## Calculated maximum shift of a host atom and gap between filled and empty levels for point defects in crystals that contain zinc

In this experiment 16 point defects in crystals that contain zinc were calculated with PBE in VASP 6.6.1, and their maximum shift of a host atom and gap between filled and empty levels are set out below.

| crystal | crystal structure | defect | max. shift of a host atom (Å) | gap between filled and empty levels (eV) |
|---|---|---|---|---|
| Zn2SiGeN4 | Pc | Zn vacancy (site 1 of 2), cell of 31 atoms | 0.19 | 0.0 |
| MgZnGeO4 | I2_12_12_1 | Mg vacancy, cell of 27 atoms | 0.28 | 0.0 |
| Mg3ZnO4 | P-42m | Mg vacancy (site 2 of 2), −1% biaxial strain in the (001) plane, cell of 31 atoms | 0.26 | 0.0 |
| Zn5TeC2 | P-62m | C vacancy, −2% biaxial strain in the (0001) plane, cell of 23 atoms | 0.31 | 0.0 |
| ZnCd2HgTe4 | I-4 | Hg-on-Cd antisite (site 1 of 2), cell of 40 atoms | 0.01 | 0.2 |
| Zn5Se4S | R3m | Zn interstitial, cell of 31 atoms | 0.16 | 0.4 |
| ZnCd2TeSeS | Pmm2 | Zn-on-Cd antisite (site 1 of 4), cell of 24 atoms | 0.17 | 0.4 |
| ZnSiN2 | P3m1 | Si interstitial, cell of 37 atoms | 1.35 | 0.5 |
| ZnHgS2 | R3m | S vacancy (next to 4 Zn), cell of 31 atoms | 0.73 | 0.6 |
| ZnCdTe2 | P3m1 | O interstitial, cell of 37 atoms | 0.54 | 0.7 |
| ZnS | P6_3mc | Zn interstitial, cell of 37 atoms | 0.14 | 0.7 |
| Mg2ZnCdO4 | Cm | O vacancy (site 8 of 8), cell of 31 atoms | 0.34 | 1.2 |
| MgZnSe2 | P6_3mc | Se vacancy (next to 1 Mg and 3 Zn), cell of 31 atoms | 0.93 | 1.2 |
| Zn5Se2S3 | Cm | S-on-Se antisite (site 2 of 2), cell of 30 atoms | 0.09 | 1.4 |
| ZnBeSe2 | P3m1 | Be-on-Zn antisite, cell of 36 atoms | 0.17 | 2.2 |
| Mg5Zn3O8 | C2/m | Mg-on-Zn antisite (site 1 of 2), cell of 32 atoms | 0.03 | 2.5 |

As far as this table goes, the maximum shift of a host atom does not follow the gap between filled and empty levels in any clear way.